Calculated band gap on the k-point mesh and maximum atomic spin moment of crystals that contain chromium

The table below lists the band gap on the k-point mesh and maximum atomic spin moment of 16 crystals that contain chromium, calculated with r2SCAN in VASP. Prior to these calculations, the crystal structures were relaxed with PBE+U. A gap below 0.1 eV counts as zero. Unlike the other columns, the mean atomic mass is not calculated but is determined by the formula alone.

```
crystal	structure	mean atomic mass (u)	gap on the k-point mesh (eV)	max. spin moment of an atom (μB)
CrCdB3O7	Cmme	25.74	2.46	2.9
Cs2LiCr3F12	R-3m	36.48	2.29	2.9
Sc2Cr4O9	Pbam	29.46	1.44	2.9
V4CrFe3O16	C2	28.30	1.22	4.1
Cs3CrO3	P2_13	71.25	0.85	2.7
Ca2Cr2GeO7	P-42_1m	30.73	0.85	2.7
NaLi4CrO4	Pmmn	16.67	0.82	2.7
Mn7Cr4CoO16	C222	32.41	0.75	4.5
Ca4Cr6CoO16	I-4m2	29.16	0.30	3.4
Cr2PtO5	Cmcm	47.38	0.24	2.8
Rb2CrMo3O12	R-3m	39.04	0.19	1.9
NaLiCrO3	P1	21.65	0.13	2.1
Cr2CdNiO6	P1	37.11	0.10	2.3
Cs2VCrF10	Pmc2_1	39.91	0.00	2.0
LiLuCrO4	P4/nmm	42.56	0.00	2.1
Cr2IrO6	P4_2/mnm	43.58	0.00	2.5
```

Among these crystals, the maximum atomic spin moment is largest for Mn7Cr4CoO16 (4.5 μB) and smallest for Rb2CrMo3O12 (1.9 μB). In most cases, a larger maximum atomic spin moment is accompanied by a larger band gap on the k-point mesh. The tendency does not hold for Mn7Cr4CoO16 and CrCdB3O7. The maximum atomic spin moment is 4.5 μB for Mn7Cr4CoO16 and 2.9 μB for CrCdB3O7, but the band gap on the k-point mesh of Mn7Cr4CoO16, 0.75 eV, is smaller than the 2.46 eV of CrCdB3O7.